We calculated the density of states near the Fermi level and work function of 12 films with (001) faces with LDA, using CP2K, and collect the values below. All crystals entered the calculations in structures previously relaxed with r2SCAN.

\begin{tabular}{lrrrr}
\hline
crystal & crystal structure & film & DOS within 0.2 eV of the Fermi level (states/eV per atom) & work function (eV) \\
\hline
CuAsS(001) & Pnma & 8.0 Å & 0.54 & 4.95 \\
NiSbS(001) & P2\_13 & 8.8 Å & 0.46 & 4.76 \\
TiSi2(001) & Cmcm & 5.3 Å & 0.47 & 4.67 \\
TiSiGe(001) & P2/c & 8.4 Å & 0.69 & 4.43 \\
CrMoSi2(001) & P2\_1 & 14.1 Å & 0.84 & 4.41 \\
LaNiSi2(001) & Cmcm & 4.1 Å & 0.79 & 3.81 \\
Al3Fe4(001) & I4/mmm & 9.8 Å & 0.56 & 3.77 \\
ZrTi2N3(001) & Immm & 9.2 Å & 0.37 & 3.74 \\
Ti4VN5(001) & Immm & 7.4 Å & 0.72 & 3.40 \\
CaAg(001) & Cmcm & 4.6 Å & 0.37 & 3.35 \\
YSe(001) & rock salt & 11.4 Å & 0.51 & 3.26 \\
Y(001) & fcc & 5.0 Å & 3.02 & 2.92 \\
\hline
\end{tabular}

The density of states near the Fermi level and the work function show no clear relation in this table.